# Table of maximum gap near the Fermi level, defect formation energy and outward shift of the neighbours for point defects in crystals that contain nitrogen

The table below covers 9 point defects in crystals that contain nitrogen. Its columns give the maximum gap near the Fermi level, defect formation energy and outward shift of the neighbours. None of these values was measured. They come from r2SCAN calculations in VASP.

```
crystal,crystal structure,defect,max. gap near the Fermi level (eV),defect formation energy (eV),mean outward shift of neighbours (Å)
AlBN2,P3m1,"B vacancy, cell of 35 atoms",3.4,6.3,0.041
ZrSi4GeN8,I-4,"Ge-on-Si antisite, cell of 28 atoms",2.9,2.5,0.096
Al2GaInN4,Pm,"N vacancy (next to 3 Al and 1 Ga), cell of 31 atoms",2.5,5.9,0.072
AlGaB4N6,Cm,"N vacancy (site 4 of 6), cell of 35 atoms",1.5,4.9,0.175
YSc2InN4,R-3m,"In-on-Sc antisite, cell of 32 atoms",1.3,4.5,0.046
YScN2,Pmmn,"N vacancy (next to 4 Sc and 2 Y), cell of 31 atoms",0.5,4.0,0.086
MgSnN2,R3m,"Mg-on-Sn antisite, cell of 28 atoms",0.3,0.2,0.001
Sc5GaN6,C2/m,"N vacancy (site 2 of 2), cell of 35 atoms",0.3,3.6,0.062
YSc4GaN6,P2/m,"N vacancy (site 3 of 4), cell of 23 atoms",0.3,4.5,0.073
```

Knowing the maximum gap near the Fermi level of a crystal in this table does not tell you much about its outward shift of the neighbours. The largest outward shift of the neighbours belongs to the N vacancy in AlGaB4N6 (0.175 Å). The smallest outward shift of the neighbours belongs to the Mg-on-Sn antisite in MgSnN2 (0.001 Å). The mean outward shift of the neighbours is 0.096 Å for the 4 crystals that contain gallium. It is 0.054 Å for all the others.

We treat the defects as neutral. Atoms added or removed are exchanged with the pure elements, and the energies are given on that basis.